We start from a table of 13 crystals that contain oxygen. For each one it gives the volume per atom and band gap, as calculated with PBEsol in CP2K.

```
crystal                    volume per atom (Å³)  band gap (eV)
SiO2 (Pnma)                                11.6            5.7
AlGaAu2O4 (R-3m)                           11.7            0.0
Hf2CdCuO6 (R3)                             12.0            0.0
WSnO5 (Cc)                                 12.2            1.8
RuPbO3 (cubic perovskite)                  12.5            0.0
SiGeN2O (P2_1)                             13.0            3.5
W3MoO12 (Pmmm)                             13.6            0.4
W3TeO12 (Pmmm)                             13.7            0.9
ZnCdO2 (Pmc2_1)                            14.0            0.0
BaCaSn2O6 (Amm2)                           14.2            0.5
BaCuO2 (Cmmm)                              15.5            0.0
KSbSO2 (P4mm)                              19.7            0.0
CsReO4 (I4_1/amd)                          21.4            4.5
```

The band gap does not follow the volume per atom in any clear way for these crystals.

Measured band gaps are usually larger than those obtained with PBEsol. Calculations of this kind do not tell us whether all of these crystals can be made. Some of them exist only on paper.